**Calculated band gaps for crystals that contain vanadium**

This table covers 7 crystals that contain vanadium. Their band gaps come from SCAN calculations run in GPAW 26.7.0. The crystal structures were relaxed beforehand with r2SCAN. No calculation enters the mean atomic mass, which the formula alone fixes.

| crystal | structure | mean atomic mass (u) | band gap (eV) |
|---|---|---|---|
| Ta3VO10 | Amm2 | 53.8 | 2.3 |
| VZnF5 | C2/c | 30.2 | 1.6 |
| Ta3VSe10 | Amm2 | 98.8 | 0.4 |
| Ti3VSi8 | Amm2 | 34.9 | 0.0 |
| MgVF5 | C2/c | 24.3 | 1.5 |
| V3Cr3Si2 | R32 | 45.6 | 0.0 |
| Ta3VS10 | Amm2 | 65.3 | 0.6 |

Down the group, the band gap falls without a break: Ta3VO10 2.3 eV, Ta3VS10 0.6 eV, Ta3VSe10 0.4 eV. The mean atomic mass and the band gap vary here without an evident connection.